For 19 point defects in crystals that contain titanium, the density of states near the Fermi level, maximum shift of a host atom and defect formation energy were calculated with r2SCAN+D3(BJ) using VASP 6.6.1, and the results are given below.

```
crystal     crystal structure                                                defect  DOS within 0.4 eV of the Fermi level (states/eV per atom)  max. shift of a host atom (Å)  defect formation energy (eV)
HfTiSe4                 P-3m1                      O interstitial, cell of 25 atoms                                                        0.2                          1.058                        -1.718
TiMoTe2Se2               P3m1    Te-on-Se antisite (next to 3 Mo), cell of 24 atoms                                                        0.3                          0.054                         0.516
TiMoS4                    R3m                          Mo vacancy, cell of 23 atoms                                                        0.4                          0.636                         6.398
TiWSe2S2                P-6m2                          Ti vacancy, cell of 23 atoms                                                        0.1                          0.991                         4.706
TiSnTe2Se2                 Pm  Se vacancy (next to 2 Sn and 1 Ti), cell of 23 atoms                                                        0.4                          0.499                         1.467
HfTiTe2Se2               P3m1    Ti-on-Te antisite (next to 3 Ti), cell of 24 atoms                                                        0.6                          0.164                         3.302
TiTa2MoS8                Pmm2            Ta vacancy (site 2 of 2), cell of 23 atoms                                                        0.6                          0.108                         5.910
TiWMo2S8                P-6m2                      H interstitial, cell of 37 atoms                                                        0.3                          0.080                         1.500
TiSe2               CdI2 type                      F interstitial, cell of 28 atoms                                                        0.2                          0.588                        -1.333
TiSn2Se6                 C2/m           Se vacancy (next to 3 Sn), cell of 26 atoms                                                        0.3                          0.345                         1.156
Ti2SnS6                 P-31m                          Ti vacancy, cell of 26 atoms                                                        0.1                          0.798                         5.706
TiNbS4                  P-6m2                   Ti-on-Nb antisite, cell of 24 atoms                                                        0.4                          0.075                        -0.248
TiMoSe2S2                P3m1            S vacancy (next to 3 Ti), cell of 23 atoms                                                        0.2                          0.677                         2.115
TiS2                CdI2 type                          Ti vacancy, cell of 26 atoms                                                        0.2                          0.700                         2.976
HfTiSe2S2                P2/m                          Se vacancy, cell of 23 atoms                                                        0.5                          0.352                         2.868
TiMoTe2S2               P-6m2                   Te-on-Ti antisite, cell of 24 atoms                                                        0.5                          0.172                         4.914
TiTe2               CdI2 type                      H interstitial, cell of 28 atoms                                                        0.4                          0.322                         0.780
Hf2TiSe6                 C2/m                     Se interstitial, cell of 28 atoms                                                        0.1                          1.197                         1.592
TiSnTe2S2                P3m1                          Ti vacancy, cell of 23 atoms                                                        0.3                          0.395                         4.364
```

The maximum shift of a host atom ranges from 0.054 Å for the Te-on-Se antisite in TiMoTe2Se2 to 1.197 Å for the Se interstitial in Hf2TiSe6. Crystals with a higher density of states near the Fermi level mostly have a smaller maximum shift of a host atom, though not without exception. The tendency does not hold for the Se vacancy in HfTiSe2S2 and the Te-on-Se antisite in TiMoTe2Se2. With 0.5 states/eV per atom against 0.3 states/eV per atom, the Se vacancy in HfTiSe2S2 leads in density of states near the Fermi level, while its maximum shift of a host atom of 0.352 Å is larger than the 0.054 Å of the Te-on-Se antisite in TiMoTe2Se2. The 6 crystals that contain tellurium have a mean maximum shift of a host atom of 0.268 Å, the others a mean of 0.585 Å.

All defects are neutral. Their energies are given for atoms exchanged with the pure elements.